### Density of states near the Fermi level, density and mean nearest-neighbour distance across a set of crystals that contain bismuth

Each row of the table is one of 15 crystals that contain bismuth, and the columns give the density of states near the Fermi level, density and mean nearest-neighbour distance. These values were obtained by calculation with PBEsol in VASP 6.6.1.

| crystal | structure | DOS within 0.2 eV of the Fermi level (states/eV per atom) | density (g/cm³) | mean nearest-neighbour distance (Å) |
|---|---|---|---|---|
| Ca3BiP | Pmm2 | 0.358 | 3.6 | 2.882 |
| Bi2Sb2P3Br3 | Cm | 0.285 | 5.7 | 2.596 |
| GaInBiSb | R3m | 0.102 | 6.5 | 2.754 |
| La2AlBiO6 | P4/mmm | 0.206 | 7.3 | 2.115 |
| In2B2Bi3P | Pmm2 | 0.392 | 7.3 | 2.335 |
| LaTi2BiO6 | R32 | 0.404 | 7.5 | 2.080 |
| In4Ag3Bi | Pm | 0.363 | 9.1 | 2.876 |
| LiReBiSb | I4/mmm | 0.731 | 10.2 | 2.860 |
| YPtBi | P4_2/mmc | 0.524 | 10.7 | 2.919 |
| LiHg2Bi | Heusler | 0.250 | 10.8 | 3.134 |
| Ni3Ag3Bi2 | Pm | 0.556 | 11.2 | 2.613 |
| InNi3PdBi | P3m1 | 0.643 | 11.4 | 2.562 |
| NdYAu2Bi4 | P4mm | 0.924 | 11.8 | 3.096 |
| InPd4Bi | P-6m2 | 0.516 | 12.1 | 2.689 |
| GaRu2Bi | P2_1 | 0.787 | 12.1 | 2.572 |

There is a tendency here, though not a strict law. A higher density generally goes with a higher density of states near the Fermi level. Not every pair follows this rule. LiHg2Bi has a higher density than In2B2Bi3P (10.8 g/cm³ against 7.3 g/cm³), yet its density of states near the Fermi level is lower: 0.250 states/eV per atom against 0.392 states/eV per atom. The same kind of deviation appears for InPd4Bi and LiReBiSb. Although InPd4Bi has the higher density of the two (12.1 g/cm³ versus 10.2 g/cm³), its density of states near the Fermi level is lower: 0.516 states/eV per atom for InPd4Bi and 0.731 states/eV per atom for LiReBiSb. Group the crystals by whether they contain phosphorus. The 3 that do have a mean density of 5.5 g/cm³, the others one of 10.1 g/cm³.